Computed band gaps for crystals of two elements

Calculations with mTASK, performed in VASP 6.6.1, provide the band gaps of the 13 crystals of two elements shown below. Structural relaxation preceded the calculations and was carried out with r2SCAN+rVV10. The chemical formula fixes the mean atomic mass, so this quantity requires no calculation.

| crystal | structure | mean atomic mass (u) | band gap (eV) |
|---|---|---|---|
| MoTe2 | R3m | 117.0 | 1.1 |
| MoTe2 | P-6m2 | 117.0 | 1.2 |
| MoTe2 | CdI2 type | 117.0 | 0.0 |
| WSe2 | P6_3/mmc | 113.9 | 1.5 |
| SnSe | Pnma | 98.8 | 1.4 |
| SnS | Pnma | 75.4 | 1.6 |
| InS | R-3m | 73.4 | 2.2 |
| CoCl2 | R-3m | 43.3 | 2.5 |
| GaN | P-6m2 | 41.9 | 2.5 |
| BS | R-3m | 21.4 | 3.0 |
| BN | P-6m2 | 12.4 | 6.3 |
| BN | R3m | 12.4 | 6.1 |
| BN | P6_3/mmc | 12.4 | 6.3 |

Taken as a group, the 4 crystals that contain boron average 5.4 eV in band gap. The others average 1.6 eV. In most cases, a crystal with a larger band gap than another has the lower mean atomic mass of the two. Against this tendency, the mean atomic mass of WSe2 is higher than that of SnSe, 113.9 u as opposed to 98.8 u, even though WSe2 has the larger band gap of the two (1.5 eV as opposed to 1.4 eV).